### Crystals that contain nickel: Fermi velocity, density of states near the Fermi level and maximum atomic spin moment from calculations

The table below lists 11 crystals that contain nickel with their Fermi velocity, density of states near the Fermi level and maximum atomic spin moment. All of these values come from r2SCAN calculations run in the unnamed code. The geometry of each crystal comes from an earlier relaxation with PBEsol.

```
crystal  structure  mean Fermi velocity (×10⁵ m/s)  DOS within 0.2 eV of the Fermi level (states/eV per atom)  max. spin moment of an atom (μB)
Ni3Pd         Pmmm                             2.8                                                        1.2                             0.896
Co2NiCu         Cm                             3.0                                                        0.9                             1.956
CrNiSe2      P-3m1                             3.6                                                        0.3                             3.001
CrNi3        P-6m2                             2.9                                                        1.2                             0.700
Ni3Pd         Cmmm                             3.3                                                        0.9                             0.910
NiPd     CsCl type                             4.1                                                        0.9                             0.944
CoNiPd2       Pmm2                             3.8                                                        0.8                             2.192
FeNiB2        Amm2                             4.6                                                        0.3                             1.463
MnAl2Ni     P4/mmm                             4.7                                                        0.5                             2.689
Fe2Ni         Immm                             4.0                                                        0.7                             2.872
NiAg      I4_1/amd                             2.7                                                        1.0                             0.602
```

- The maximum atomic spin moment spans from 0.602 μB for NiAg up to 3.001 μB for CrNiSe2.
- If you sort by maximum atomic spin moment, the density of states near the Fermi level tends to drop as you go along. It is a tendency, not a strict rule.
- One pair that breaks the pattern is Fe2Ni and FeNiB2. The maximum atomic spin moment of Fe2Ni is 2.872 μB and that of FeNiB2 is 1.463 μB, yet the density of states near the Fermi level of Fe2Ni, 0.7 states/eV per atom, is higher than the 0.3 states/eV per atom of FeNiB2.